# Minimum direct gaps for a set of crystals of two elements

The minimum direct gaps were calculated for 12 crystals of two elements. The method is PBE. The program is FLEUR. The crystal structures were relaxed beforehand with a different method, r2SCAN. The calculations do not give the mean atomic mass. The formula does.

| crystal | structure | minimum direct gap (eV) | mean atomic mass (u) |
|---|---|---|---|
| B6P | R-3m | 2.5 | 13.69 |
| CoSb3 | Im-3 | 0.2 | 106.05 |
| Al2O3 | Cmcm | 4.7 | 20.39 |
| SrCl2 | fluorite | 5.5 | 52.84 |
| InS | I4/mcm | 0.2 | 73.44 |
| NaH | rock salt | 4.7 | 12.00 |
| TlSe | I4/mcm | 0.7 | 141.68 |
| Ta3N5 | Imm2 | 1.5 | 76.61 |
| ScF3 | ReO3 type | 6.7 | 25.49 |
| InBr | Cmcm | 1.3 | 97.36 |
| PtS | P4_2/mmc | 0.5 | 113.57 |
| TlS | I4/mcm | 1.0 | 118.22 |

The mean minimum direct gap is 0.6 eV for the crystals that contain sulfur. There are 3 of them. The mean for all other crystals is 3.1 eV. The minimum direct gap and the mean atomic mass tend to move in opposite directions. A larger minimum direct gap mostly goes with a lower mean atomic mass. TlS is an exception. Its minimum direct gap is larger than that of InS (1.0 eV against 0.2 eV). But its mean atomic mass is higher: 118.22 u against 73.44 u. The trend likewise fails for SrCl2 and B6P. With 5.5 eV, SrCl2 has a larger minimum direct gap than B6P at 2.5 eV. But SrCl2 has a higher mean atomic mass: 52.84 u against 13.69 u.